For 16 crystals of three elements, the elastic constant C13 and shear modulus were calculated with PET-OMat-S using UPET 0.3.1, and the results are collected in the table below.

| crystal | structure | C13 (GPa) | shear modulus (GPa) |
|---|---|---|---|
| TiMo2N3 | P-3m1 | 215 | 192.3 |
| Co3Ni2Pd2 | I4mm | 151 | 79.1 |
| ZrNbC2 | P-3m1 | 150 | 164.5 |
| CoNiCu | I4mm | 143 | 77.2 |
| Fe4Ni3Pt | I4/mmm | 136 | 91.8 |
| ZrWSi | P3m1 | 125 | 44.6 |
| Zr5SiN8 | R-3m | 114 | 76.6 |
| NiPdGe | P3m1 | 111 | 19.3 |
| ZrCo6Si6 | P6/mmm | 111 | 124.2 |
| Nb2PbC | P6_3/mmc | 92 | 71.3 |
| VSbC2 | P6_3mc | 67 | 38.2 |
| ZrFe6Ge4 | R-3m | 66 | 60.3 |
| MnCoNi | I4mm | 63 | 108.2 |
| GaAg6Sn | P-6m2 | 62 | 10.2 |
| YTiGa | P4/nmm | 45 | 32.9 |
| Ge2Pb3C | P3m1 | 27 | 17.2 |

On balance, a higher elastic constant C13 goes with a higher shear modulus in this set. ZrWSi and MnCoNi illustrate an exception: the elastic constant C13 of ZrWSi (125 GPa) is higher than that of MnCoNi (63 GPa), but the shear modulus of ZrWSi (44.6 GPa) is lower than that of MnCoNi (108.2 GPa). Splitting the table, the 3 entries that contain germanium average 32.3 GPa in shear modulus, compared with 85.5 GPa for the others.